The table below lists the band gap and Young's modulus of 11 crystals of space group I4/mmm that contain oxygen, all calculated with r2SCAN in the unnamed code.

```
crystal        band gap (eV)  Young's modulus (GPa)
Ba8As4H2O                1.0                   51.8
Ba8Sb4H2O                1.0                   54.1
Ba2Fe2Se2Cl2O            0.0                   55.8
LiAgO                    1.5                   68.4
Ba2Fe2H2Se2O             0.0                   84.7
Ba2Fe2Se2OF2             0.0                   92.2
BaO2                     2.7                  102.2
Zr2N2O                   2.0                  112.0
SrO2                     3.5                  123.7
Ba3Sn2O7                 2.6                  173.8
Ba3Zr2O7                 3.7                  179.2
```

Looking down the Young's modulus column, the largest value belongs to Ba3Zr2O7 (179.2 GPa) and the smallest to Ba8As4H2O (51.8 GPa). As a rule of thumb, the Young's modulus tends to be higher where the band gap is larger. There are exceptions. Not every crystal fits, though. Ba8As4H2O has a larger band gap than Ba2Fe2H2Se2O (1.0 eV against 0.0 eV), yet a lower Young's modulus (51.8 GPa against 84.7 GPa). The 3 crystals that contain hydrogen have a mean Young's modulus of 63.5 GPa. The others average 113.4 GPa.